# Crystals of space group P2: band gaps

Below are band gaps of 13 crystals of space group P2. None of the values is measured. They were computed in GPAW 26.7.0 with PBE. Before these calculations, each structure was relaxed with PBEsol. Mean atomic mass comes from the chemical formula, not from the calculations.

```
crystal,mean atomic mass (u),band gap (eV)
TiSiO4,23,4.0
ZrSiO4,31,4.6
Sc2TaNbO8,41,3.7
HfSiO4,45,4.8
Y2TaNbO8,48,3.6
ZnCdWMoO8,49,2.5
Ti2Al5Pt,53,0.0
Si4GeSn3,68,0.0
HfTaMoSi6,69,0.0
ZnHgS2,83,0.5
ScGeSbTe4,107,0.0
PdPtTe2Se2,119,0.0
Pb3SbP,155,0.0
```

One element steps down its group in the series TiSiO4 4.0 eV, ZrSiO4 4.6 eV, HfSiO4 4.8 eV. Each step raises the band gap. The trend is negative. A higher mean atomic mass usually comes with a smaller band gap. Not every pair fits. For ZnHgS2, the mean atomic mass is 83 u, higher than the 53 u of Ti2Al5Pt. Its band gap of 0.5 eV is larger than the 0.0 eV of Ti2Al5Pt. One more case is HfSiO4 against TiSiO4. For mean atomic mass, HfSiO4 has 45 u and TiSiO4 has 23 u. For band gap, HfSiO4 has 4.8 eV and TiSiO4 has 4.0 eV. HfSiO4 thus combines the higher mean atomic mass with the larger band gap.

Measured band gaps are usually larger than those from PBE.